In this example, 12 crystals of space group I-4m2 that contain silicon are compared. Their Fermi velocity and lattice parameter a were calculated with PBEsol, using VASP 6.6.1.

```
crystal  mean Fermi velocity (×10⁵ m/s)  a (Å)
InSi                              10.39  5.319
SiPb                              12.18  5.509
MgCdSi                             7.17  4.819
PtSiGe                             7.05  3.850
GaSi                              11.66  4.978
Ti2NiSi                            2.14  3.592
PdSi                               6.79  4.779
NiPtSi                             5.77  3.881
PtSi                               7.54  4.742
TiSi                               3.98  4.796
NbRuSi2                            3.75  3.636
NbNiSi2                            4.23  3.532
```

For SiPb, the Fermi velocity is highest in the table, at 12.18 ×10⁵ m/s. For Ti2NiSi, it is lowest, at 2.14 ×10⁵ m/s. When the crystals are compared in pairs, the one with the larger lattice parameter a usually also has the higher Fermi velocity. Not all crystals follow the trend, as TiSi and PtSiGe show. The lattice parameter a is larger for TiSi (4.796 Å versus 3.850 Å), but the Fermi velocity of TiSi, 3.98 ×10⁵ m/s, is lower than that of PtSiGe, 7.05 ×10⁵ m/s. A second case of this kind is given by NbRuSi2 and NbNiSi2. The lattice parameter a is 3.636 Å for NbRuSi2 and 3.532 Å for NbNiSi2, so it is larger for NbRuSi2. The Fermi velocity, however, is 3.75 ×10⁵ m/s for NbRuSi2 and 4.23 ×10⁵ m/s for NbNiSi2, which means that it is lower for NbRuSi2. A mean Fermi velocity of 4.05 ×10⁵ m/s is found for the 3 crystals that contain nickel, and one of 7.83 ×10⁵ m/s for all the others.